Volume per atom, c-axis phonon-limited resistivity at 300 K and density of states near the Fermi level of crystals that contain aluminium

This data set holds 10 crystals that contain aluminium with their volume per atom, c-axis phonon-limited resistivity at 300 K and density of states near the Fermi level, all calculated with r2SCAN using the unnamed code.

```
crystal   structure  volume per atom (Å³)  c-axis phonon-limited resistivity at 300 K (μΩ cm)  DOS within 0.2 eV of the Fermi level (states/eV per atom)
AlNi2Cu      P4/mmm                11.203                                                   6                                                        0.3
Al4Ni5Cu     P4/mmm                11.548                                                   9                                                        0.4
Al3NiRu2      P-3m1                12.722                                                   4                                                        0.2
Al3CuRu2     P4/mmm                13.198                                                  12                                                        0.3
NbAl3Ni2     P4/mmm                13.331                                                  13                                                        0.4
TiNbAlC       P-3m1                14.221                                                 116                                                        0.3
Ta2AlC          R3m                14.271                                                  58                                                        0.3
TaAl2W5       P-4m2                15.634                                                  31                                                        0.3
Nb4Al3       P6/mmm                16.763                                                  30                                                        0.8
BaAl3Cu        I4mm                21.994                                                  32                                                        0.4
```

The c-axis phonon-limited resistivity at 300 K was highest for TiNbAlC and lowest for Al3NiRu2, with values of 116 μΩ cm and 4 μΩ cm. In most pairs of crystals, the one with the higher c-axis phonon-limited resistivity at 300 K also had the larger volume per atom. TiNbAlC and Nb4Al3 did not fit this. The c-axis phonon-limited resistivity at 300 K of TiNbAlC was higher (116 μΩ cm against 30 μΩ cm), but its volume per atom, 14.221 Å³, was smaller than the 16.763 Å³ of Nb4Al3. The 4 crystals that contain nickel had a mean c-axis phonon-limited resistivity at 300 K of 8 μΩ cm, the others one of 46 μΩ cm.